Below are volume per atom and density of 10 crystals that contain indium, calculated with LDA using the unnamed plane-wave code. Unlike the other columns, the mean atomic mass needs no calculation beyond the formula.

```json
[
  {"crystal": "InGaZnO4", "structure": "R3m", "volume per atom (Å³)": 11.3, "mean atomic mass (u)": 44.8, "density (g/cm³)": 6.6},
  {"crystal": "GaIn15O24", "structure": "C2", "volume per atom (Å³)": 12.5, "mean atomic mass (u)": 54.4, "density (g/cm³)": 7.2},
  {"crystal": "In2O3", "structure": "Ia-3", "volume per atom (Å³)": 12.7, "mean atomic mass (u)": 55.5, "density (g/cm³)": 7.2},
  {"crystal": "In2Ni3S2", "structure": "R-3m", "volume per atom (Å³)": 15.1, "mean atomic mass (u)": 67.1, "density (g/cm³)": 7.4},
  {"crystal": "InPd", "structure": "CsCl type", "volume per atom (Å³)": 16.6, "mean atomic mass (u)": 110.6, "density (g/cm³)": 11.1},
  {"crystal": "La2InNi2", "structure": "P4/mbm", "volume per atom (Å³)": 20.8, "mean atomic mass (u)": 102.0, "density (g/cm³)": 8.1},
  {"crystal": "InF", "structure": "zinc blende", "volume per atom (Å³)": 23.4, "mean atomic mass (u)": 66.9, "density (g/cm³)": 4.8},
  {"crystal": "InAs", "structure": "zinc blende", "volume per atom (Å³)": 27.4, "mean atomic mass (u)": 94.9, "density (g/cm³)": 5.8},
  {"crystal": "InSe", "structure": "R3m", "volume per atom (Å³)": 27.8, "mean atomic mass (u)": 96.9, "density (g/cm³)": 5.8},
  {"crystal": "InSe", "structure": "P-6m2", "volume per atom (Å³)": 27.8, "mean atomic mass (u)": 96.9, "density (g/cm³)": 5.8}
]
```

Close in mean atomic mass, at 67.1 u and 66.9 u, the crystals In2Ni3S2 and InF are far apart in volume per atom, at 15.1 Å³ and 23.4 Å³. On the whole, volume per atom follows mean atomic mass: where the mean atomic mass is higher, the volume per atom tends to be larger. The trend does not hold for InPd and InAs. Although the mean atomic mass of InPd is higher (110.6 u versus 94.9 u), its volume per atom is smaller (16.6 Å³ versus 27.4 Å³). Split by whether they contain oxygen, the crystals differ in mean volume per atom: 12.2 Å³ for those 3, 22.7 Å³ for the others.